I've put the density, formation energy and mean nearest-neighbour distance of 8 crystals that contain germanium into the table below. The figures come from PBEsol calculations run in VASP. Just to be clear, the mean atomic masses are not computed results but are simply derived from the formulae.

| crystal | density (g/cm³) | formation energy (eV/atom) | mean nearest-neighbour distance (Å) | mean atomic mass (u) |
|---|---|---|---|---|
| TaGe (Cmcm) | 12.80 | -0.12 | 2.585 | 126.79 |
| ZrCo5IrGe6 (Cmm2) | 9.75 | -0.40 | 2.427 | 77.99 |
| Ni6Pt2Si3Ge (P3m1) | 10.39 | -0.50 | 2.371 | 74.93 |
| Ge5Te2S3 (R-3m) | 5.51 | -0.17 | 2.763 | 71.45 |
| TaGeC2 (P6_3mc) | 8.69 | 0.39 | 2.029 | 69.40 |
| ZrGe2O6 (Immm) | 6.19 | -1.86 | 1.965 | 36.94 |
| Sc2NiGeN4 (P-6m2) | 4.83 | -0.62 | 1.989 | 34.66 |
| TiGeO4 (P-6m2) | 2.26 | -2.35 | 1.749 | 30.75 |

Of all the crystals here, Ge5Te2S3 has the largest mean nearest-neighbour distance (2.763 Å) and TiGeO4 the smallest (1.749 Å). If you compare two crystals, the one with the higher mean atomic mass usually has the larger mean nearest-neighbour distance as well. ZrCo5IrGe6 goes against this: its mean atomic mass is higher than that of Ge5Te2S3 (77.99 u against 71.45 u), yet its mean nearest-neighbour distance is smaller (2.427 Å against 2.763 Å).